The table below lists the elastic constant C44, elastic constant C13 and maximum zone-centre phonon frequency without LO shift of 11 crystals of space group P3m1, calculated with SevenNet-0 in SevenNet 0.13.0. The mean atomic mass is obtained from the composition and does not depend on the calculations.

```
crystal    mean atomic mass (u)  C44 (GPa)  C13 (GPa)  max. phonon at Γ, no LO shift (cm⁻¹)
Li6In5Sn                  61.20       1.53       26.9                                   249
AlB3As2N2                 29.66       9.20       92.7                                   931
Fe8ReW3                   98.71      54.63      178.0                                   445
ScAlN2                    24.99      55.59      120.0                                   683
AuSbTe2                  143.48       0.81       30.7                                   124
ZnInNiSn                  89.40      22.56       60.9                                   236
Ni2SeS                    57.10       8.41       66.0                                   351
AlCoNi                    48.20      75.84       97.6                                   390
Al4Ni5Cu3                 49.34      27.31      105.7                                   295
NiPtRu2                  113.98      54.21      238.2                                   261
ZrWC                      95.69      64.80      203.7                                   536
```

No crystal in the table exceeds the elastic constant C44 of AlCoNi, which is 75.84 GPa, and none falls below that of AuSbTe2, which is 0.81 GPa. As a rule, the crystals whose elastic constant C44 is higher are also those whose elastic constant C13 is higher. The tendency is not without exceptions. The tendency does not hold for AlCoNi and NiPtRu2: with 75.84 GPa the elastic constant C44 of AlCoNi is higher than the 54.21 GPa of NiPtRu2, while the elastic constant C13 of AlCoNi, 97.6 GPa, is lower than that of NiPtRu2, 238.2 GPa.